# Crystals of three elements: elastic constant C44, Drude plasma energy and elastic constant C12

The following table collects the elastic constant C44, Drude plasma energy and elastic constant C12 for 7 crystals of three elements. Every entry comes from a calculation with PBEsol in the unnamed code.

```
crystal            C44 (GPa)  Drude plasma energy (eV)  C12 (GPa)
BaAlGe (P-6m2)            37                     3.467         30
Ti3Rh2Mo (P4/mmm)         52                     3.755        197
InNiCu2 (F-43m)           81                     7.649        149
Al2NiAg (Heusler)         77                     7.113        130
PtRhIr2 (P4mm)           195                     7.791        160
WMoN2 (P3m1)              50                     5.195        207
La3MgO (Pm-3m)            33                     4.632         37
```

There is a clear tendency here: where the elastic constant C44 is higher, the Drude plasma energy is usually higher too. Compare BaAlGe and La3MgO. BaAlGe has the higher elastic constant C44, 37 GPa against 33 GPa. But its Drude plasma energy, 3.467 eV, is lower than the 4.632 eV of La3MgO. The Drude plasma energy ranges from 3.467 eV for BaAlGe up to 7.791 eV for PtRhIr2.